## Calculated maximum atomic spin moment, density of states near the Fermi level and degree of spin polarisation near the Fermi level of crystals of space group R3

In what follows, 17 crystals of space group R3 are compared by their maximum atomic spin moment, density of states near the Fermi level and degree of spin polarisation near the Fermi level, all calculated with PBEsol in VASP.

| crystal | max. spin moment of an atom (μB) | DOS within 0.2 eV of the Fermi level (states/eV per atom) | degree of spin polarisation (%) |
|---|---|---|---|
| CrCo3Si4 | 0.178 | 0.882 | 6.48 |
| ZnCo4Ge3 | 0.539 | 0.650 | 41.13 |
| ScFe2RuO6 | 3.510 | 0.399 | 66.76 |
| TiNiBi2Te6 | 0.551 | 0.611 | 11.22 |
| Co3MoGe4 | 0.149 | 0.832 | 9.12 |
| LaScRuBiO6 | 0.745 | 0.419 | 95.71 |
| Ti2MnCuO6 | 3.423 | 0.304 | 95.34 |
| LaFe2RuO6 | 3.457 | 0.520 | 75.25 |
| MnRu3Ge4 | 2.420 | 0.718 | 3.81 |
| AlFe2BiO6 | 3.640 | 0.494 | 99.62 |
| LaSc2TiO6 | 0.696 | 0.525 | 98.48 |
| MnCo3Si3Pb | 1.557 | 0.590 | 59.67 |
| MnFeBi2O6 | 3.470 | 0.409 | 96.46 |
| Fe3SeO6 | 3.645 | 0.996 | 18.81 |
| LaFeRu2O6 | 3.602 | 0.529 | 68.64 |
| LaInNi2O6 | 0.294 | 0.392 | 14.60 |
| CdCuSn2O6 | 0.620 | 0.343 | 99.76 |

Between Ti2MnCuO6 and Fe3SeO6 lies the full spread in density of states near the Fermi level, from 0.304 states/eV per atom to 0.996 states/eV per atom. Broadly, the degree of spin polarisation near the Fermi level and the density of states near the Fermi level move in opposite directions, with some exceptions. For LaSc2TiO6, the degree of spin polarisation near the Fermi level of 98.48 % exceeds the 14.60 % of LaInNi2O6, yet its density of states near the Fermi level is higher, 0.525 states/eV per atom against 0.392 states/eV per atom, contrary to the trend. For the 11 crystals that contain oxygen, the density of states near the Fermi level averages 0.485 states/eV per atom, whereas the other crystals average 0.714 states/eV per atom.